**Calculated volume per atom, formation energy and density of crystals of space group Pmn2_1**

We compute the volume per atom, formation energy and density of 14 crystals of space group Pmn2_1 with MACE-MPA-0, using MACE 0.3.16, and collect the results in the table below. We derive the mean atomic mass from each formula, independently of the calculations.

```
crystal     mean atomic mass (u)  volume per atom (Å³)  formation energy (eV/atom)  density (g/cm³)
CaMgB8                     15.09                   9.4                       -0.14              2.7
SrMgB8                     19.84                  10.0                       -0.05              3.3
BaMgB8                     24.81                  10.8                        0.02              3.8
YSc3O6                     31.98                  11.5                       -3.50              4.6
Al2CoNi                    42.90                  12.0                       -0.47              5.9
VCo2NiSi2                  47.28                  11.5                       -0.50              6.8
Fe3NiP2                    48.03                  10.8                       -0.48              7.4
TaNbO5                     50.55                  14.4                       -2.88              5.8
MgBi2O6                    59.81                  14.0                       -1.31              7.1
MgCu2SiSe4                 61.92                  22.6                       -0.54              4.6
Nb2AsP                     72.93                  16.5                       -0.82              7.3
NiRuGe2                    76.26                  14.5                       -0.30              8.7
NiRu3SiGe                  77.10                  13.0                       -0.28              9.9
GaAlSb2                    85.06                  29.8                       -0.17              4.7
```

The highest density belongs to NiRu3SiGe (9.9 g/cm³) and the lowest density to CaMgB8 (2.7 g/cm³). The density and the mean atomic mass follow a common trend: where the density is higher, the mean atomic mass is usually higher too. Compared with GaAlSb2, Fe3NiP2 has a higher density (7.4 g/cm³ against 4.7 g/cm³), yet a lower mean atomic mass (48.03 u against 85.06 u), contrary to the trend. The volume per atom of GaAlSb2 is 29.8 Å³, compared with 10.8 Å³ for Fe3NiP2. This larger volume outweighs the heavier atoms of GaAlSb2 and makes it less dense than Fe3NiP2, as density equals mean atomic mass over volume per atom. Along the series CaMgB8 2.7 g/cm³, SrMgB8 3.3 g/cm³, BaMgB8 3.8 g/cm³, only one element changes, moving down a group, and the density rises at each step. These calculations do not show whether all of these crystals can be made, and some of them exist only on paper.